Films with (11-20) faces compared by ionisation energy, electron affinity and minimum direct gap

We calculated the ionisation energy, electron affinity and minimum direct gap for 10 films with (11-20) faces with BLYP in VASP, and the results are listed below. A different method, PBEsol, was used earlier to relax the crystal structures.

\begin{tabular}{lrrrrr}
\hline
crystal & crystal structure & film & ionisation energy (eV) & electron affinity (eV) & minimum direct gap (eV) \\
\hline
SnGeSiC(11-20) & R3m & 7.5 Å & 4.234 & 4.048 & 0.29 \\
GaInTe2(11-20) & R-3m & 4.2 Å & 4.945 & 4.452 & 0.49 \\
GeTe(11-20) & R3m & 6.2 Å & 4.482 & 3.983 & 0.67 \\
GeS(11-20) & R3m & 11.3 Å & 4.562 & 3.697 & 0.91 \\
ZnSnSbAs(11-20) & R3m & 4.3 Å & 4.575 & 3.971 & 0.96 \\
AlAuTe2(11-20) & P3m1 & 8.8 Å & 4.962 & 3.825 & 1.16 \\
AlInCdO4(11-20) & R3m & 8.3 Å & 5.747 & 4.423 & 1.35 \\
YAlN2(11-20) & R-3m & 9.6 Å & 3.073 & 1.556 & 1.52 \\
Al2GaIn2P5(11-20) & R3m & 8.0 Å & 5.230 & 3.782 & 1.74 \\
In2AsP(11-20) & P3m1 & 4.2 Å & 5.140 & 3.325 & 1.81 \\
\hline
\end{tabular}

Crystals with a larger electron affinity mostly have a smaller minimum direct gap. The trend is not followed by AlInCdO4(11-20) and GeS(11-20). The electron affinity of AlInCdO4(11-20) is larger (4.423 eV, against 3.697 eV for GeS(11-20)), while the minimum direct gap of AlInCdO4(11-20), at 1.35 eV, is larger than the 0.91 eV of GeS(11-20). The electron affinity runs from 1.556 eV for YAlN2(11-20) up to 4.452 eV for GaInTe2(11-20).